We run r2SCAN calculations in the unnamed plane-wave code on 18 crystals of space group P4mm and collect their densities in the table below. Unlike the other columns, the mean atomic mass follows from the formula rather than from the calculations.

```
crystal    density (g/cm³)  mean atomic mass (u)
Ta2CrRuN2             13.1                 90.50
HfTaNbRu3             13.0                125.93
TaNbRu2               12.4                119.00
AuBiO2                11.6                109.49
LaYGa4Pt4             11.3                128.70
ZrTaNbRu3             11.3                111.38
TiTaNbRu3             11.3                104.16
Hf2V2SiGe              9.6                 93.26
Pb2SeS                 7.7                131.36
La2SnPbO2              7.4                105.95
Mg2ZnHgO4              7.0                 47.32
CoAsO3                 5.9                 36.37
Ca2Cd3As3              5.7                 80.27
W2SO5                  5.5                 59.97
Zr2Si2SeS              5.3                 58.27
Ti3SiCN3               5.0                 28.21
Ba2IClF2               4.8                 79.17
CsTi2PC                3.7                 54.33
```

If we compare any two crystals, the one with the higher mean atomic mass most often has the higher density as well. Compare Pb2SeS with Ta2CrRuN2. With 131.36 u against 90.50 u, Pb2SeS has the higher mean atomic mass, yet its density of 7.7 g/cm³ comes out lower than the 13.1 g/cm³ we find for Ta2CrRuN2. Pb2SeS loses on density to Ta2CrRuN2 despite its heavier atoms, because they are spread out more (28.234 Å³ per atom against 11.458 Å³). Density is mean atomic mass divided by volume per atom, and here the volume wins. Ba2IClF2 and CoAsO3 break the pattern too: Ba2IClF2 has the higher mean atomic mass (79.17 u against 36.37 u), yet its density is lower, 4.8 g/cm³ against 5.9 g/cm³. The volume per atom settles it: 27.355 Å³ for Ba2IClF2 and 10.285 Å³ for CoAsO3. Density divides the mean atomic mass by that volume, so even with heavier atoms, Ba2IClF2 ends up the less dense of the two.